## Minimum direct gap, formation energy and mean nearest-neighbour distance computed for a set of crystals that contain sulfur

For this entry we calculated the minimum direct gap, formation energy and mean nearest-neighbour distance of 11 crystals that contain sulfur, using PBE+D3 as implemented in SIESTA. A calculation like this cannot show whether each crystal can be made, and a few of them are known only on paper.

| crystal | minimum direct gap (eV) | formation energy (eV/atom) | mean nearest-neighbour distance (Å) |
|---|---|---|---|
| ZnS (P6_3mc) | 2.4 | −0.884 | 2.35 |
| Mg5ZnS6 (P4/mmm) | 1.9 | −1.520 | 2.58 |
| MgHgS2 (P-4m2) | 1.3 | −0.950 | 2.48 |
| BaAg2S2 (P-3m1) | 1.1 | −1.037 | 2.76 |
| Cd6TeSeS4 (R3) | 0.9 | −0.638 | 2.57 |
| Cd3HgSeS3 (Pm) | 0.6 | −0.619 | 2.56 |
| Cd5HgSe4S2 (P3m1) | 0.4 | −0.597 | 2.59 |
| Ga4TeSeS2 (P3m1) | 0.4 | −0.587 | 2.47 |
| In2SeS (P-6m2) | 0.3 | −0.602 | 2.63 |
| Cd3HgTeS3 (Cm) | 0.2 | −0.540 | 2.58 |
| In4TeSeS2 (P3m1) | 0.2 | −0.531 | 2.68 |

The formation energy ranges from −1.520 eV/atom for Mg5ZnS6 up to −0.531 eV/atom for In4TeSeS2. Crystals with a higher formation energy tend to have a smaller minimum direct gap, though this is a tendency and not a strict rule. Take ZnS (formation energy −0.884 eV/atom, minimum direct gap 2.4 eV) and BaAg2S2 (formation energy −1.037 eV/atom, minimum direct gap 1.1 eV). The first has the higher formation energy, but its minimum direct gap is larger, which goes against the trend. The 6 crystals that contain selenium have a mean formation energy of −0.596 eV/atom. The others average −0.986 eV/atom.